The density of states near the Fermi level and Fermi velocity of 8 crystals of space group Amm2 are given below. These values come from calculations with PBE in FLEUR MaX-R8.1. The geometries used here come from an earlier relaxation with PBEsol. The calculations do not produce the mean atomic mass. That value is fixed by the composition of each crystal.

```
crystal	DOS within 0.2 eV of the Fermi level (states/eV per atom)	mean atomic mass (u)	mean Fermi velocity (×10⁵ m/s)
Au2BrCl	0.195	127	3.6
CdSnSbCl	0.294	97	7.5
SnPbSbCl	0.328	121	7.0
ScNbGe2	0.577	71	3.6
Ca2GaSb	0.648	68	3.5
Ca2InSb	0.674	79	3.6
Ca2AlSb	0.695	57	3.3
ScNbSi2	0.706	49	3.3
```

Look at Ca2AlSb 3.3 ×10⁵ m/s, Ca2GaSb 3.5 ×10⁵ m/s, Ca2InSb 3.6 ×10⁵ m/s. The crystals differ only in one element, which descends its group. The Fermi velocity increases throughout. A tendency appears when we sort by the mean atomic mass. As the mean atomic mass becomes higher, the Fermi velocity mostly becomes higher.

An example against the trend is Au2BrCl compared with CdSnSbCl. With 127 u against 97 u, Au2BrCl has the higher mean atomic mass. Its Fermi velocity, however, is lower: 3.6 ×10⁵ m/s against 7.5 ×10⁵ m/s. Consider only the 3 crystals that contain chlorine. Their mean Fermi velocity comes to 6.0 ×10⁵ m/s. The remaining crystals give a mean of 3.5 ×10⁵ m/s.